## Sheets that contain tin, calculated band gap, electron affinity and ionisation energy

This table holds calculated band gap, electron affinity and ionisation energy for 8 sheets that contain tin. The calculations used HSE03 and were run in VASP. Before these calculations, all structures had been relaxed with PBE+D3(BJ).

| crystal | form | band gap (eV) | electron affinity (eV) | ionisation energy (eV) |
|---|---|---|---|---|
| SnSe2 | 4 layers | 1.0 | 5.2 | 6.250 |
| SnSeS | single layer | 1.4 | 5.1 | 6.564 |
| ZnSn2O3 | 2 layers | 2.2 | 3.1 | 5.234 |
| GeSn3Se8 | single layer | 0.9 | 5.4 | 6.265 |
| GeSnSe2S2 | 2 layers | 0.7 | 5.4 | 6.152 |
| SnS2 | 3 layers | 2.1 | 5.0 | 7.143 |
| Hf2TiSnS8 | single layer | 1.3 | 5.5 | 6.818 |
| SnPbI6 | 2 layers | 1.2 | 5.3 | 6.522 |

ZnSn2O3 and GeSnSe2S2 mark the two ends of the band gap range. The value is 2.2 eV for ZnSn2O3 and 0.7 eV for GeSnSe2S2. Where the electron affinity is larger, the band gap is mostly smaller. Hf2TiSnS8 and SnSe2 go against this tendency. Hf2TiSnS8 has the larger electron affinity of the two (5.5 eV against 5.2 eV). Yet its band gap is larger: 1.3 eV against 1.0 eV. The 4 crystals that contain selenium have a mean band gap of 1.0 eV. The others have a mean of 1.7 eV.